**Calculated mean nearest-neighbour distance and net spin moment per atom of films that contain chromium**

For 12 films that contain chromium, the table gives the mean nearest-neighbour distance and net spin moment per atom as obtained from PBEsol calculations carried out with the unnamed code.

```
crystal              crystal structure                     film  mean nearest-neighbour distance (Å)  net moment per atom (μB)
CrTe(11-20)                  NiAs type                    8.1 Å                                2.693                      1.81
TiCrSb2(10-10)                       –  14 Å, Sb at the surface                                2.704                      0.62
NaCr2Ag3O4(10-10)                    –  10 Å, Na at the surface                                2.033                      0.55
Ti8Cr4C3O3(110)                      –   7 Å, Cr at the surface                                2.026                      0.54
CrAg2O2(10-10)                   P-3m1                    7.6 Å                                2.034                      0.53
TiCr2S4(001)                      C2/m                    5.3 Å                                2.313                      0.46
Ti2CrN3(001)                      Immm                   13.1 Å                                2.029                      0.35
Ti3Cr2N5(100)                     C2/m                   16.7 Å                                1.979                      0.24
Hf2CrCN2(11-20)                   P3m1                    4.8 Å                                2.026                      0.22
Cr2Mo5B14(11-20)                     –  11 Å, Cr at the surface                                1.921                      0.18
Ti3V10Cr2C10(11-20)                  –   7 Å, Cr at the surface                                1.956                      0.14
CrB(001)                          Cmcm                   15.9 Å                                1.942                      0.11
```

On the whole, the mean nearest-neighbour distance is larger where the net spin moment per atom is larger. An exception is found in NaCr2Ag3O4(10-10) and TiCr2S4(001), where the crystal with the larger net spin moment per atom, NaCr2Ag3O4(10-10) (0.55 μB against 0.46 μB), has the smaller mean nearest-neighbour distance, 2.033 Å against 2.313 Å.